The following table summarises the volume per atom and density obtained so far for 7 crystals of space group P4/m. Every value comes from a calculation with PBE, run in the unnamed plane-wave code.

| crystal | volume per atom (Å³) | density (g/cm³) |
|---|---|---|
| HfH6 | 8.08 | 5.4 |
| Ti3Al2 | 16.43 | 4.0 |
| BeCdS4 | 19.95 | 3.5 |
| Si4O | 13.49 | 3.2 |
| Al2Cu | 23.98 | 2.7 |
| Sc4GeSe | 34.71 | 2.6 |
| Na3Cl2 | 24.90 | 1.9 |

As the volume per atom becomes larger, the density generally becomes lower, though a few crystals may depart from this pattern. The comparison between Ti3Al2 and Si4O runs the other way. Although the volume per atom of Ti3Al2 is larger, at 16.43 Å³ against 13.49 Å³, its density is higher, at 4.0 g/cm³ against 3.2 g/cm³. That Ti3Al2 is denser than Si4O even though each of its atoms occupies more volume follows from the mean atomic mass, 39.51 u for Ti3Al2 against 25.67 u for Si4O. With density given by mass over volume per atom, the heavier atoms of Ti3Al2 settle the comparison. The volume per atom ranges from 8.08 Å³ for HfH6 up to 34.71 Å³ for Sc4GeSe.